**A table of density and formation energy for crystals that contain oxygen**

Using MACE-MPA-0 in MACE, we calculated the density and formation energy of 9 crystals that contain oxygen, and the results are listed below. For mean atomic mass, the formula is all that is needed, so this column is not a calculated property.

```
crystal           structure  mean atomic mass (u)  density (g/cm³)  formation energy (eV/atom)
Zr2NbGeO8             P-4m2                  39.7             5.85                       -2.74
Sr2LaZrO6             Fm-3m                  50.1             4.87                       -2.95
KLiNb2O6                R3m                  32.8             4.06                       -2.58
HfNbO4              P-42_1m                  55.9             7.38                       -3.11
Ti3CO8                  R3m                  23.6             1.95                       -2.55
Zn2GaAgO4              P2/m                  46.5             6.54                       -1.30
SrCuSeO                Cmcm                  61.5             4.96                       -1.33
TiGaO3     cubic perovskite                  33.1             4.61                       -2.06
In2CdSnO6             P-6m2                  55.7             6.40                       -1.44
```

On the whole, density and mean atomic mass go together here: where the density is higher, the mean atomic mass is usually higher too. Exceptions exist. Take Zn2GaAgO4: its density, 6.54 g/cm³, is higher than that of SrCuSeO, 4.96 g/cm³. Yet its mean atomic mass, 46.5 u, is lower than that of SrCuSeO, 61.5 u.

Why is SrCuSeO less dense than Zn2GaAgO4 when its atoms are heavier? Its volume per atom is 20.6 Å³, while that of Zn2GaAgO4 is 11.8 Å³. With density equal to mean atomic mass over volume per atom, the larger volume outweighs the extra mass. Zr2NbGeO8 and Sr2LaZrO6 are another exception: Zr2NbGeO8 has the higher density (5.85 g/cm³ against 4.87 g/cm³), yet its mean atomic mass is lower (39.7 u against 50.1 u). Comparing Sr2LaZrO6 and Zr2NbGeO8, Sr2LaZrO6 has heavier atoms but still ends up less dense. The roomier packing of Sr2LaZrO6 (17.1 Å³ per atom, versus 11.3 Å³) is what does it, since density is mean atomic mass divided by volume per atom. Of all entries, HfNbO4 has the highest density at 7.38 g/cm³, and Ti3CO8 has the lowest density at 1.95 g/cm³.